# Lattice parameter c, elastic constant C44 and transverse speed of sound for a set of crystals of space group I-4 that contain selenium

In the following table, 7 crystals of space group I-4 that contain selenium are compared by their lattice parameter c, elastic constant C44 and transverse speed of sound, each value calculated with PET-OMAD-S in UPET.

```
crystal     c (Å)  C44 (GPa)  transverse speed of sound (km/s)
ZnGaInSe4  11.353         27                             2.000
In2CdSe4   11.517         23                             1.704
ZrSnSe4    10.819          9                             0.927
AlPSe4      9.112         23                             1.724
AlAgSiSe4  10.365         27                             2.046
TiZnCdSe4  11.521         14                             1.583
ZnGa2Se4   10.858         37                             2.264
```

In most cases, a crystal with a higher transverse speed of sound also has a higher elastic constant C44. Among these crystals, the highest transverse speed of sound belongs to ZnGa2Se4 (2.264 km/s) and the lowest transverse speed of sound to ZrSnSe4 (0.927 km/s).